Below are PBE+D3(BJ) results for 9 crystals of space group P6_3mc. The calculations were run in the unnamed code and give the maximum zone-centre phonon frequency without LO shift and band gap of each crystal.

```
crystal,"max. phonon at Γ, no LO shift (cm⁻¹)",band gap (eV)
MoSeS,438,0.683
SnSeS,281,0.000
NbBiC2,720,0.330
ZnIn2S4,370,0.263
SnS2,350,1.076
ReSeS,359,0.000
ReTeS,376,0.000
Ta3SeI7,272,0.555
NbSeS,374,0.000
```

Within this set, the band gap does not follow the maximum zone-centre phonon frequency without LO shift in any evident way.